The table below lists effective hole mass and volume per atom for 8 crystals that contain indium. All values were calculated with PBEsol in the unnamed plane-wave code.

```
crystal	hole mass (mₑ)	volume per atom (Å³)
AlInCd2O5 (P6_3/mmc)	3.499	13.05
Y2Sc2Ga2InN7 (Imm2)	0.450	11.84
AlInCu2SeS3 (P1)	0.389	20.11
In2Se2S (P1)	0.363	27.42
Ga4In3P7 (R3m)	0.177	22.34
AlGaIn4P6 (Cm)	0.175	23.57
In2CdTe4 (I-4)	0.169	34.48
Ga3In4AsP6 (Cm)	0.133	23.38
```

The volume per atom ranges from 11.84 Å³ for Y2Sc2Ga2InN7 to 34.48 Å³ for In2CdTe4. Effective hole mass and volume per atom mostly move in opposite directions. Where the effective hole mass is larger, the volume per atom is usually smaller. Compare In2Se2S with Ga3In4AsP6. In2Se2S has the larger effective hole mass of the two, 0.363 mₑ against 0.133 mₑ. Its volume per atom is still larger, 27.42 Å³ against 23.38 Å³.